Crystals that contain zinc: band gaps

The band gaps given here for 7 crystals that contain zinc are computed values. They come from PBEsol+D3(BJ) calculations carried out with SIESTA. The crystal structures were relaxed beforehand with PBE. The mean atomic mass in the table comes from the formula alone. No calculation was needed for it.

```json
[
  {"crystal": "Mg2ZnO3", "structure": "Immm", "band gap (eV)": 2.688, "mean atomic mass (u)": 27},
  {"crystal": "ZnS", "structure": "R3m", "band gap (eV)": 2.171, "mean atomic mass (u)": 49},
  {"crystal": "ZnS", "structure": "P6_3mc", "band gap (eV)": 2.170, "mean atomic mass (u)": 49},
  {"crystal": "MgZn3Se2S2", "structure": "P3m1", "band gap (eV)": 1.536, "mean atomic mass (u)": 55},
  {"crystal": "Zn3Se2S", "structure": "P3m1", "band gap (eV)": 1.355, "mean atomic mass (u)": 64},
  {"crystal": "Zn3HgS4", "structure": "Cm", "band gap (eV)": 1.188, "mean atomic mass (u)": 66},
  {"crystal": "Mg2ZnHgTe3Se", "structure": "Aem2", "band gap (eV)": 0.996, "mean atomic mass (u)": 97}
]
```

The band gap of Mg2ZnO3 is the largest in this set, at 2.688 eV. At the other end, Mg2ZnHgTe3Se has a band gap of 0.996 eV. There is an inverse tendency between band gap and mean atomic mass. Crystals with a larger band gap mostly show a lower mean atomic mass. Averaged over the 3 crystals that contain selenium, the band gap is 1.296 eV. Averaged over the rest, it is 2.054 eV.